Calculated mean nearest-neighbour distance, surface energy and work function of films that contain osmium

Listed below are 7 films that contain osmium with their mean nearest-neighbour distance, surface energy and work function, all calculated with r2SCAN using VASP.

| crystal | crystal structure | film | mean nearest-neighbour distance (Å) | surface energy (J/m²) | work function (eV) |
|---|---|---|---|---|---|
| YOs2(10-10) | P6_3/mmc | 4.5 Å | 2.6517 | 2.2 | 3.1 |
| Cd3Os4Si3(100) | C2/m | 14.0 Å | 2.5090 | 1.3 | 3.8 |
| ZrOs2(10-10) | P6_3/mmc | 9.0 Å | 2.6315 | 2.9 | 4.0 |
| LaOs2Si2(100) | I4/mmm | 8.4 Å | 2.5228 | 2.3 | 4.2 |
| OsSb2(100) | Pnnm | 14.9 Å | 2.6061 | 2.0 | 4.6 |
| OsSi(001) | P2_13 | 4.8 Å | 2.4289 | 2.7 | 5.0 |
| OsS2(100) | Pnnm | 4.5 Å | 2.1957 | 2.3 | 5.1 |

The mean nearest-neighbour distance ranges from 2.1957 Å for OsS2(100) to 2.6517 Å for YOs2(10-10). In general, the mean nearest-neighbour distance is smaller where the work function is larger. Compared with Cd3Os4Si3(100), OsSb2(100) goes against the tendency. Its work function is larger (4.6 eV against 3.8 eV), but its mean nearest-neighbour distance is larger (2.6061 Å against 2.5090 Å).